Computed band gaps of selected crystals of four elements

The band gaps of 6 crystals of four elements were computed with VASP, using r2SCAN-L, and are shown in the following table. Structural relaxation was done beforehand, with r2SCAN. The mean atomic mass column needs no calculation, since it follows from the formula alone.

<table>
<tr><th>crystal</th><th>structure</th><th>band gap (eV)</th><th>mean atomic mass (u)</th></tr>
<tr><td>NbAl5AgW2</td><td>Fmm2</td><td>0.00</td><td>78</td></tr>
<tr><td>HfZnCu2S4</td><td>I-4</td><td>1.44</td><td>62</td></tr>
<tr><td>CdHgSn2Se2</td><td>Pccm</td><td>0.00</td><td>118</td></tr>
<tr><td>ZrHfNbN3</td><td>P3m1</td><td>0.00</td><td>67</td></tr>
<tr><td>GaInCdO4</td><td>R3m</td><td>0.93</td><td>52</td></tr>
<tr><td>AlCuSeS</td><td>P-4</td><td>1.70</td><td>50</td></tr>
</table>

There is a tendency for the band gap to be smaller when the mean atomic mass is higher. One exception is HfZnCu2S4. Its mean atomic mass is higher than that of GaInCdO4 (62 u against 52 u), and still its band gap, at 1.44 eV, is larger than that of GaInCdO4, at 0.93 eV.